### Formation energy, lattice parameter a and density for a set of crystals of space group P-4m2 that contain oxygen

In this exercise we work with 6 crystals of space group P-4m2 that contain oxygen, whose formation energy, lattice parameter a and density were computed at the SCAN level in VASP. Unlike the other columns, the mean atomic mass comes from the chemical formula, not from the calculations.

<table>
<tr><th>crystal</th><th>mean atomic mass (u)</th><th>formation energy (eV/atom)</th><th>a (Å)</th><th>density (g/cm³)</th></tr>
<tr><td>ZrHfO4</td><td>55.6</td><td>-3.850</td><td>3.573</td><td>8.345</td></tr>
<tr><td>LuNbO4</td><td>55.3</td><td>-3.291</td><td>3.541</td><td>8.246</td></tr>
<tr><td>YNbO4</td><td>41.0</td><td>-3.225</td><td>3.565</td><td>5.962</td></tr>
<tr><td>HfGeO4</td><td>52.5</td><td>-2.625</td><td>3.403</td><td>8.392</td></tr>
<tr><td>HfTiO4</td><td>48.4</td><td>-3.553</td><td>3.465</td><td>7.782</td></tr>
<tr><td>NbVO4</td><td>34.6</td><td>-2.790</td><td>3.434</td><td>5.774</td></tr>
</table>

If the rows are compared pairwise, the one with the larger lattice parameter a usually has the lower formation energy. Against the tendency, YNbO4 combines a larger lattice parameter a than HfTiO4 (3.565 Å against 3.465 Å) with a formation energy that is higher (-3.225 eV/atom against -3.553 eV/atom). Reading down the column, ZrHfO4 has the largest lattice parameter a, 3.573 Å, and HfGeO4 the smallest, 3.403 Å.